**Calculated outward shift of the neighbours and maximum shift of a host atom of point defects in crystals that contain gold**

The 7 point defects in crystals that contain gold in the table below were calculated with r2SCAN+D3(BJ) in the unnamed plane-wave code, and for each we give the outward shift of the neighbours and maximum shift of a host atom.

```
crystal     crystal structure                                                                                defect  mean outward shift of neighbours (Å)  max. shift of a host atom (Å)
SrAuSi3                  I4mm  Si vacancy (4-fold site), +0.75% biaxial strain in the (001) plane, cell of 24 atoms                                 0.096                          0.101
Sc2Au2GeSn              P-4m2                                            Sc vacancy (site 1 of 2), cell of 23 atoms                                -0.010                          0.105
Mg4Ag3Au                Im-3m                                                   Mg-on-Ag antisite, cell of 64 atoms                                 0.079                          0.142
BaCaAu2Sb2              P-3m1                                                          Au vacancy, cell of 23 atoms                                -0.120                          0.150
K2AuBr4                P4/mmm                                                          Br vacancy, cell of 27 atoms                                -0.132                          0.366
Cd8Au5                  I-43m                                           Au vacancy (12-fold site), cell of 25 atoms                                -0.007                          0.603
AuSe                     C2/m                                            Se vacancy (site 1 of 2), cell of 23 atoms                                -0.256                          0.875
```

The maximum shift of a host atom is largest for the Se vacancy in AuSe (0.875 Å) and smallest for the Si vacancy in SrAuSi3 (0.101 Å). As a rule, though not a strict one, the maximum shift of a host atom decreases as the outward shift of the neighbours increases. Compare the Au vacancy in Cd8Au5 and the Au vacancy in BaCaAu2Sb2. The Au vacancy in Cd8Au5 has the larger outward shift of the neighbours, -0.007 Å against -0.120 Å, yet the maximum shift of a host atom of the Au vacancy in Cd8Au5, at 0.603 Å, is larger than the 0.150 Å of the Au vacancy in BaCaAu2Sb2.